Computed minimum direct gap and electron affinity for films with (100) faces

For 7 films with (100) faces, the minimum direct gap and electron affinity were calculated with HSE06 in VASP 6.6.1. The values are collected in the following table. Before these calculations, all structures were relaxed with PBEsol.

```
crystal             crystal structure                     film  minimum direct gap (eV)  electron affinity (eV)
Ga3Sb2As(100)                   I-4m2                    6.3 Å                      1.0                     4.5
In2CuPS2(100)                   I-4m2                    8.0 Å                      0.9                     4.3
Sc2GeTe4(100)                   I-4m2                   11.7 Å                      1.3                     4.0
HfTiO4(100)                      Pmma                    7.8 Å                      4.4                     3.9
Mg5Zn10Te9Se6(100)                  –  11 Å, Se at the surface                      2.5                     3.5
SiGe(100)                       I-4m2          7.9 Å, H-capped                      1.8                     3.1
Cs2IF(100)                     P4/mbm                   17.4 Å                      3.2                     0.8
```

In general, a larger electron affinity goes with a smaller minimum direct gap, although the trend is not strict. The trend does not hold for HfTiO4(100) and SiGe(100). Although the electron affinity of HfTiO4(100) is larger, at 3.9 eV compared with 3.1 eV, its minimum direct gap is larger: 4.4 eV against 1.8 eV. Of all entries, HfTiO4(100) shows the largest minimum direct gap and In2CuPS2(100) the smallest, with values of 4.4 eV and 0.9 eV.